Calculated mean nearest-neighbour distance, electron affinity and minimum direct gap for films with (110) faces

This table covers 10 films with (110) faces. Their mean nearest-neighbour distance, electron affinity and minimum direct gap were calculated in GPAW 26.7.0 at the PBEsol level.

| crystal | crystal structure | film | mean nearest-neighbour distance (Å) | electron affinity (eV) | minimum direct gap (eV) |
|---|---|---|---|---|---|
| CsF(110) | rock salt | 4.3 Å | 2.72 | 0.8 | 4.5 |
| Rb2IBr(110) | P4/mmm | 10.6 Å | 3.47 | 1.7 | 4.0 |
| MgTe2(110) | Pa-3 | 12.4 Å | 2.80 | 3.9 | 0.9 |
| ZnSe(110) | zinc blende | 10.0 Å | 2.40 | 3.9 | 1.8 |
| CuCl(110) | zinc blende | 11.2 Å | 2.25 | 3.9 | 1.5 |
| GaAs(110) | zinc blende | 8.0 Å | 2.45 | 4.1 | 1.3 |
| GaP(110) | zinc blende | 15.6 Å | 2.36 | 4.3 | 1.7 |
| AlAs(110) | zinc blende | 18.1 Å | 2.45 | 4.5 | 1.4 |
| GeO2(110) | I-42d | 5.4 Å | 1.72 | 5.7 | 2.3 |
| GeSnO4(110) | I4_1md | 4.6 Å | 1.88 | 6.1 | 2.1 |

- The largest mean nearest-neighbour distance in the table belongs to Rb2IBr(110) (3.47 Å), the smallest to GeO2(110) (1.72 Å).
- As the electron affinity rises, the mean nearest-neighbour distance mostly drops, though not in every case.
- Despite an electron affinity of 4.5 eV, larger than the 3.9 eV of CuCl(110), AlAs(110) has a mean nearest-neighbour distance of 2.45 Å, which is larger than the 2.25 Å of CuCl(110).